**Calculated effective hole mass, minimum direct gap and effective electron mass of crystals that contain phosphorus**

For 11 crystals that contain phosphorus, the effective hole mass, minimum direct gap and effective electron mass were calculated with TASK in GPAW and are given below. Before these calculations, all structures were relaxed with r2SCAN.

```
crystal               hole mass (mₑ)  minimum direct gap (eV)  electron mass (mₑ)
TaRuP (half-Heusler)           0.597                     2.50                0.30
Ba3P4 (Fdd2)                   0.815                     1.02                0.69
AlP (wurtzite)                 0.512                     3.81                0.32
BP (zinc blende)               0.229                     3.56                0.29
In4SbP3 (P-43m)                0.158                     0.94                0.09
BP (wurtzite)                  0.296                     2.81                0.32
InP (wurtzite)                 0.277                     1.85                0.12
B3AsP2 (P3m1)                  0.219                     3.12                0.29
SrAl2P2 (P6_3/mmc)             0.266                     2.34                0.41
Cs2Mg2SbP (P4mm)               0.768                     2.52                0.40
AlIn2As2P (Imm2)               0.235                     1.77                0.12
```

The effective hole mass ranges from 0.158 mₑ for In4SbP3 to 0.815 mₑ for Ba3P4. Across the table, effective electron mass and effective hole mass largely rise together. Compare SrAl2P2 and TaRuP: effective electron mass 0.41 mₑ and 0.30 mₑ, effective hole mass 0.266 mₑ and 0.597 mₑ. Despite the larger effective electron mass, SrAl2P2 has the smaller effective hole mass. Crystals that contain indium, 3 in total, average 0.223 mₑ in effective hole mass. The remaining crystals average 0.463 mₑ.